**A table of defect formation energy, outward shift of the neighbours and maximum shift of a host atom for point defects in crystals that contain nitrogen**

The following table gives 17 point defects in crystals that contain nitrogen together with their defect formation energy, outward shift of the neighbours and maximum shift of a host atom, as obtained from PET-OMat-S calculations run in UPET 0.3.1.

| crystal | crystal structure | defect | defect formation energy (eV) | mean outward shift of neighbours (Å) | max. shift of a host atom (Å) |
|---|---|---|---|---|---|
| NaFeN | Cmc2_1 | Na vacancy, −1% biaxial strain in the (10-10) plane, cell of 23 atoms | 0.38 | 0.04 | 0.04 |
| ZrHfN2 | I4_1/amd | Zr-on-Hf antisite, cell of 32 atoms | −0.04 | 0.04 | 0.04 |
| HfWN2 | P-6m2 | W-on-Hf antisite, cell of 36 atoms | 2.45 | −0.05 | 0.05 |
| ZrN | rock salt | N vacancy, cell of 53 atoms | 3.28 | 0.06 | 0.06 |
| Al3Ga5N8 | P3m1 | Al-on-Ga antisite (site 5 of 5), cell of 48 atoms | −1.91 | −0.06 | 0.06 |
| ScAlGaN3 | Imm2 | Ga-on-Al antisite, cell of 30 atoms | 2.28 | 0.05 | 0.07 |
| Sc2AlN3 | Immm | Al-on-Sc antisite, cell of 30 atoms | 1.66 | −0.08 | 0.08 |
| Si3N4 | Fd-3m | N vacancy, cell of 27 atoms | 2.31 | 0.02 | 0.09 |
| Hf3CN2 | P-3m1 | Hf vacancy (next to 6 N), cell of 23 atoms | 2.69 | 0.11 | 0.11 |
| ZnGeN2 | P3m1 | Zn-on-Ge antisite, cell of 36 atoms | 0.56 | 0.13 | 0.13 |
| Ti5SiN8 | I-4 | Si-on-Ti antisite (site 1 of 2), cell of 28 atoms | 0.81 | −0.15 | 0.15 |
| Al2In5P5N2 | Imm2 | In-on-Al antisite (next to 4 P), cell of 28 atoms | 0.95 | 0.15 | 0.15 |
| ScAlN2 | P3m1 | Sc-on-Al antisite, cell of 36 atoms | −0.97 | 0.14 | 0.18 |
| AlB4P2N3 | Cm | Al-on-P antisite (4-fold site), cell of 30 atoms | 1.57 | 0.13 | 0.18 |
| VMo3N4 | P-3m1 | Mo vacancy (site 1 of 2), cell of 31 atoms | 1.20 | 0.03 | 0.19 |
| TaNb2CN2 | Immm | Nb vacancy, cell of 29 atoms | 0.98 | 0.03 | 0.27 |
| B2PN | R3m | N vacancy, cell of 27 atoms | 2.66 | −0.39 | 1.71 |

The Hf vacancy in Hf3CN2 and the N vacancy in B2PN have nearly the same defect formation energy, 2.69 eV and 2.66 eV, but clearly different values of maximum shift of a host atom: 0.11 Å and 1.71 Å. There is no obvious tendency connecting defect formation energy and maximum shift of a host atom in this table, so one cannot be used to guess the other. Taking the mean maximum shift of a host atom of the 3 crystals that contain phosphorus gives 0.68 Å, and the same mean for all the others gives 0.11 Å. We treat every defect as neutral, and the defect energies assume that atoms are exchanged with the pure elements.